Calculated values of mean nearest-neighbour distance and surface energy: films with (110) faces

For each of the 14 films with (110) faces below, the mean nearest-neighbour distance and surface energy were calculated with PET-MAD-S 1.6, using UPET 0.3.1.

```json
[
  {"crystal": "ZrTi2N3(110)", "crystal structure": "I4/mmm", "film": "6.5 Å", "mean nearest-neighbour distance (Å)": 2.0790, "surface energy (J/m²)": 1.319},
  {"crystal": "HfC(110)", "crystal structure": "rock salt", "film": "9.7 Å", "mean nearest-neighbour distance (Å)": 2.2224, "surface energy (J/m²)": 3.745},
  {"crystal": "W(110)", "crystal structure": "bcc", "film": "6.7 Å", "mean nearest-neighbour distance (Å)": 2.6838, "surface energy (J/m²)": 3.530},
  {"crystal": "HfO2(110)", "crystal structure": "I4_1/amd", "film": "7.0 Å", "mean nearest-neighbour distance (Å)": 1.9847, "surface energy (J/m²)": 2.006},
  {"crystal": "CsKSiF6(110)", "crystal structure": "F-43m", "film": "12.1 Å", "mean nearest-neighbour distance (Å)": 1.9548, "surface energy (J/m²)": 0.151},
  {"crystal": "TiMoN(110)", "crystal structure": "I4_1md", "film": "7.4 Å", "mean nearest-neighbour distance (Å)": 1.9868, "surface energy (J/m²)": 3.213},
  {"crystal": "Pd(110)", "crystal structure": "fcc", "film": "6.8 Å", "mean nearest-neighbour distance (Å)": 2.6878, "surface energy (J/m²)": 1.847},
  {"crystal": "NbC(110)", "crystal structure": "rock salt", "film": "12.6 Å", "mean nearest-neighbour distance (Å)": 2.1862, "surface energy (J/m²)": 3.255},
  {"crystal": "BAs(110)", "crystal structure": "zinc blende", "film": "15.2 Å", "mean nearest-neighbour distance (Å)": 2.0482, "surface energy (J/m²)": 1.599},
  {"crystal": "TiGa(110)", "crystal structure": "P4/mmm", "film": "9.8 Å", "mean nearest-neighbour distance (Å)": 2.7794, "surface energy (J/m²)": 1.769},
  {"crystal": "Hf2Au(110)", "crystal structure": "I4/mmm", "film": "6.8 Å", "mean nearest-neighbour distance (Å)": 2.8764, "surface energy (J/m²)": 2.114},
  {"crystal": "Sn(110)", "crystal structure": "I4/mmm", "film": "5.0 Å", "mean nearest-neighbour distance (Å)": 3.1076, "surface energy (J/m²)": 0.228},
  {"crystal": "WMoSi4(110)", "crystal structure": "Cmme", "film": "7.8 Å", "mean nearest-neighbour distance (Å)": 2.4545, "surface energy (J/m²)": 2.521},
  {"crystal": "BaS(110)", "crystal structure": "rock salt", "film": "11.4 Å", "mean nearest-neighbour distance (Å)": 3.1084, "surface energy (J/m²)": 0.768}
]
```

The surface energy and the mean nearest-neighbour distance do not appear to be related in any consistent way here. The largest mean nearest-neighbour distance here belongs to BaS(110) (3.1084 Å), and the smallest to CsKSiF6(110) (1.9548 Å).